Elastic constant C11, elastic constant C33, shear modulus and minimum optical phonon frequency calculated for crystals of space group R3m that contain oxygen

For 18 crystals of space group R3m that contain oxygen, we calculated the elastic constant C11, elastic constant C33, shear modulus and minimum optical phonon frequency with PET-OMat-S, using UPET 0.3.1. The results are collected in the table below.

\begin{tabular}{lrrrr}
\hline
crystal & C11 (GPa) & C33 (GPa) & shear modulus (GPa) & min. optical phonon at Γ (cm⁻¹) \\
\hline
Li2V3MnO8 & 208.1 & 153.5 & 34 & -702.2 \\
Li2MnCo3O8 & 237.2 & 170.9 & 57 & 189.0 \\
LaZnFeO4 & 168.7 & 172.6 & 43 & 86.7 \\
LaCrFeO4 & 165.0 & 177.5 & 38 & 93.6 \\
Sr3VMnO8 & 107.1 & 179.1 & 31 & -79.6 \\
ZnCdO2 & 140.8 & 193.8 & 28 & 66.0 \\
Al3Fe3S4O4 & 136.7 & 199.2 & 21 & 69.3 \\
Li2VCo3O8 & 241.6 & 200.8 & 68 & 191.4 \\
MgCoO2 & 195.0 & 206.9 & 43 & 75.5 \\
LuFeNiO4 & 224.0 & 207.4 & 54 & 86.1 \\
VGa3O7 & 182.7 & 211.1 & 50 & 30.9 \\
LuCoNiO4 & 194.3 & 213.4 & 50 & 88.9 \\
LuMnCoO4 & 225.3 & 218.6 & 56 & 89.6 \\
CaCdFe4O8 & 206.7 & 224.2 & 48 & 110.9 \\
CaMgFe4O8 & 246.9 & 242.8 & 68 & 119.3 \\
Cr3PO7 & 168.3 & 251.5 & 34 & -191.9 \\
MgAlInO4 & 240.4 & 256.8 & 67 & 117.7 \\
CuPtSeO & 124.8 & 346.2 & 37 & 114.2 \\
\hline
\end{tabular}

- The minimum optical phonon frequency ranges from -702.2 cm⁻¹ for Li2V3MnO8 to 191.4 cm⁻¹ for Li2VCo3O8.
- A higher shear modulus is mostly accompanied by a higher minimum optical phonon frequency in this set, though not in every case.
- An example that departs from the trend is LuFeNiO4. Its shear modulus of 54 GPa lies above the 37 GPa of CuPtSeO, yet its minimum optical phonon frequency is lower: 86.1 cm⁻¹ against 114.2 cm⁻¹.
- VGa3O7 and LaCrFeO4 also depart from the trend. Although VGa3O7 has the higher shear modulus of the two, 50 GPa compared with 38 GPa, its minimum optical phonon frequency is lower, 30.9 cm⁻¹ against 93.6 cm⁻¹.
- Averaged over the 4 crystals that contain vanadium, the minimum optical phonon frequency is -139.9 cm⁻¹. For the remaining crystals, the average is 79.6 cm⁻¹.

Negative entries in the table of phonon frequencies correspond to imaginary frequencies. Their presence shows that the structure, as given, is not stable. Whether each of these crystals can actually be made is not shown by such calculations. Some of them are known only on paper.